Listed here are 9 crystals of two elements with their density of states near the Fermi level and Fermi velocity, calculated at the PW91 level using FLEUR. I took the structures from an earlier relaxation with PBE. The column of mean atomic masses is derived from the formulas alone.

```
crystal           DOS within 0.2 eV of the Fermi level (states/eV per atom)  mean Fermi velocity (×10⁵ m/s)  mean atomic mass (u)
CuW (P4/mmm)                                                           0.80                           4.857                 123.7
CdTe (rock salt)                                                       0.45                           5.295                 120.0
InAg (P4/mmm)                                                          0.35                          12.447                 111.3
NbAs (rock salt)                                                       0.93                           5.163                  83.9
WSi2 (P6/mmm)                                                          0.43                           7.858                  80.0
AlAg (R-3m)                                                            0.34                          10.249                  67.4
PdSi (P4/nmm)                                                          0.25                           7.105                  67.3
ZrC (rock salt)                                                        0.15                           5.594                  51.6
FeS (NiAs type)                                                        1.04                           2.560                  44.0
```

- The table shows a general trend of lower Fermi velocities in crystals with higher densities of states near the Fermi level.
- InAg does not fit this tendency: its density of states near the Fermi level is higher than that of ZrC (0.35 states/eV per atom against 0.15 states/eV per atom), yet its Fermi velocity is higher (12.447 ×10⁵ m/s against 5.594 ×10⁵ m/s).
- FeS has the highest density of states near the Fermi level in the table, at 1.04 states/eV per atom, while ZrC has the lowest, at 0.15 states/eV per atom.